### Calculated volume per atom, Poisson's ratio and bulk modulus across crystals that contain silicon

The values of volume per atom, Poisson's ratio and bulk modulus in the table come from PET-MAD-S 1.6 calculations in UPET 0.3.1 on 12 crystals that contain silicon.

| crystal | volume per atom (Å³) | Poisson's ratio | bulk modulus (GPa) |
|---|---|---|---|
| Si21Ge2Sn (Cmm2) | 22.08 | 0.2702 | 77 |
| Si2Ge3Sn (Cmc2_1) | 23.53 | 0.2351 | 68 |
| W2Si3Ge (Cm) | 13.76 | 0.1702 | 193 |
| Si3Ge5Sn4 (Cm) | 25.99 | 0.2698 | 58 |
| NbVSiGe (Pmmm) | 15.14 | 0.3314 | 151 |
| SiSn2N4 (P2_1/m) | 14.45 | 0.3636 | 158 |
| NiSi2 (fluorite) | 12.90 | 0.2809 | 167 |
| Si2Ge9C5 (Pm) | 16.44 | 0.3253 | 80 |
| TaSiC2 (P-4m2) | 12.21 | 0.3185 | 208 |
| Y2Re4SiGeC2 (Amm2) | 15.71 | 0.3265 | 188 |
| HfSi5N8 (I-4) | 10.45 | 0.3263 | 240 |
| SiGe3Sn2 (P3m1) | 26.38 | 0.2706 | 56 |

Crystals with a higher bulk modulus mostly have a smaller volume per atom. An exception is Y2Re4SiGeC2, whose bulk modulus of 188 GPa is higher than that of SiSn2N4 (158 GPa), while its volume per atom, 15.71 Å³, is larger than that of SiSn2N4, 14.45 Å³. The 5 crystals that contain tin have a mean bulk modulus of 83 GPa, the others one of 175 GPa.